### Calculated band gap and lattice parameter a for crystals of the CdI2 type that contain sulfur

The values in the following table are the band gap and lattice parameter a of 10 crystals of the CdI2 type that contain sulfur. I obtained them from r2SCAN+D3(BJ) calculations carried out in VASP.

| crystal | band gap (eV) | a (Å) |
|---|---|---|
| SiS2 | 1.74 | 3.272 |
| NiS2 | 0.00 | 3.346 |
| HfS2 | 1.36 | 3.620 |
| BiS2 | 0.00 | 4.004 |
| RuS2 | 0.00 | 3.398 |
| ZrS2 | 1.17 | 3.670 |
| TaS2 | 0.00 | 3.364 |
| VS2 | 0.00 | 3.176 |
| NbS2 | 0.00 | 3.366 |
| SnS2 | 1.77 | 3.653 |

I find the largest lattice parameter a for BiS2 and the smallest for VS2, at 4.004 Å and 3.176 Å respectively. Between band gap and lattice parameter a there is no evident link in these data. The lattice parameter a changes direction along the series VS2 3.176 Å, NbS2 3.366 Å, TaS2 3.364 Å, in which only one element moves down its group.